For 11 crystals of 5 elements, the table gives the formation energy and density as calculated in VASP at the PBEsol level.

| crystal | structure | formation energy (eV/atom) | density (g/cm³) |
|---|---|---|---|
| Al2Ga5InSb2P6 | Fmm2 | −0.305 | 4.326 |
| BaSrNiSbO6 | F-43m | −1.962 | 6.706 |
| BaSrZrRuO6 | Pmmm | −2.630 | 6.422 |
| Cs3KIBrCl2 | P4/mmm | −1.842 | 3.324 |
| TiPdPt2Si3Ge | Pm | −0.595 | 9.483 |
| Ni2AgAuPd2Sn2 | P3m1 | −0.015 | 10.177 |
| LaScTaNbO8 | I-4 | −3.194 | 6.625 |
| Y2Sc4AlGaN8 | Fmmm | −1.608 | 5.127 |
| AlGa2InAs2N2 | P3m1 | −0.045 | 5.415 |
| Ga2In4Sb3AsP2 | P1 | −0.142 | 5.419 |
| SrH2CClO3 | C2/m | −1.764 | 2.963 |

The formation energy is highest for Ni2AgAuPd2Sn2, at −0.015 eV/atom, and lowest for LaScTaNbO8, at −3.194 eV/atom. In this table the density and the formation energy show no clear relation. The 4 crystals that contain oxygen have a mean formation energy of −2.388 eV/atom, the others a mean of −0.650 eV/atom.